Values of effective electron mass and band gap for 6 single layers that contain selenium follow. They were calculated with LDA in GPAW 26.7.0. The crystal structures had been relaxed with PBE+D3(BJ) before these calculations.

```
crystal,electron mass (mₑ),band gap (eV)
GeSn3Se4S4,0.366,0.46
GeSn2Se4S2,0.338,0.33
Sn3Se5S,0.330,0.78
Y2Bi2Te3Se3,0.157,1.34
GaSe,0.148,1.89
Bi2TeSe2,0.089,1.07
```

Where the effective electron mass is larger, the band gap is mostly smaller. Compared with GeSn2Se4S2, GeSn3Se4S4 has the larger effective electron mass (0.366 mₑ against 0.338 mₑ), yet its band gap of 0.46 eV is larger than the 0.33 eV of GeSn2Se4S2. Of all entries, GaSe has the largest band gap and GeSn2Se4S2 the smallest band gap, at 1.89 eV and 0.33 eV.